# Table of defect formation energy and gap between filled and empty levels for point defects in crystals that contain selenium

For 8 point defects in crystals that contain selenium, PBEsol calculations in VASP 6.6.1 yield the defect formation energy and gap between filled and empty levels shown in the table.

```
crystal       crystal structure                                                                     defect  defect formation energy (eV)  gap between filled and empty levels (eV)
Ti3SnSe8                      –         Sn-on-Se antisite (next to 1 Sn and 2 Ti), sheet, cell of 36 atoms                         0.900                                      0.00
Bi2Sb2Te5Se                   –                                 Te-on-Bi antisite, sheet, cell of 20 atoms                         1.088                                      0.00
Sc2Sb2Te3Se3                  –                   Te-on-Sb antisite (6-fold site), sheet, cell of 20 atoms                         0.684                                      0.00
Hg2TeSe                    P3m1                Se-on-Hg antisite (next to 1 Se and 3 Te), cell of 36 atoms                         1.382                                      0.00
Zn5CdSe3S3                 P3m1                 S-on-Se antisite (next to 3 Cd and 1 Zn), cell of 36 atoms                        −0.357                                      0.99
Cd2SeS                    P-4m2  S-on-Se antisite, +3% biaxial strain in the (001) plane, cell of 32 atoms                        −0.110                                      0.58
Pt2TeSe3                      –                          Se vacancy (site 1 of 3), sheet, cell of 23 atoms                         2.239                                      0.00
GeSn4Te4Se                   Cm                          Se-on-Sn antisite (site 3 of 4), cell of 30 atoms                         1.341                                      0.00
```

The defect formation energy ranges from −0.357 eV for the S-on-Se antisite in Zn5CdSe3S3 up to 2.239 eV for the Se vacancy in Pt2TeSe3. Crystals with a higher defect formation energy mostly have a smaller gap between filled and empty levels. For the 5 crystals that contain tellurium, the defect formation energy averages 1.347 eV. The rest average 0.144 eV. Each defect is neutral, and its energy counts atoms as exchanged with the pure elements.